### Results for crystals of four elements: Poisson's ratio, shear modulus and transverse speed of sound

Here are 8 crystals of four elements with their Poisson's ratio, shear modulus and transverse speed of sound, calculated with MACE-MPA-0 using MACE 0.3.16.

```
crystal      structure  Poisson's ratio  shear modulus (GPa)  transverse speed of sound (km/s)
Ti2GeSnO8         Cmm2            0.276                  100                              4.35
BaSr2Hf3O9      P4/mmm            0.249                   98                              3.59
BaNb2PbO6         P4mm            0.335                   58                              2.81
TaNbCN             P-6            0.370                   77                              2.71
GaInCu2O4        P-6m2            0.346                   44                              2.71
Ti4Pt4Sn3Pb      P-43m            0.342                   45                              2.07
Hf2ZnHgO6           R3            0.353                   29                              1.78
BaSr3Hg2Bi4         Cm            0.350                    9                              1.14
```

Broadly speaking, a crystal with a higher transverse speed of sound also has a higher shear modulus, but the pattern is not strict. Compare BaNb2PbO6 with TaNbCN. The transverse speed of sound of BaNb2PbO6 is higher (2.81 km/s against 2.71 km/s), and still its shear modulus of 58 GPa is lower than that of TaNbCN, which is 77 GPa. Ti2GeSnO8 has the highest transverse speed of sound in the table, at 4.35 km/s, and BaSr3Hg2Bi4 the lowest, at 1.14 km/s.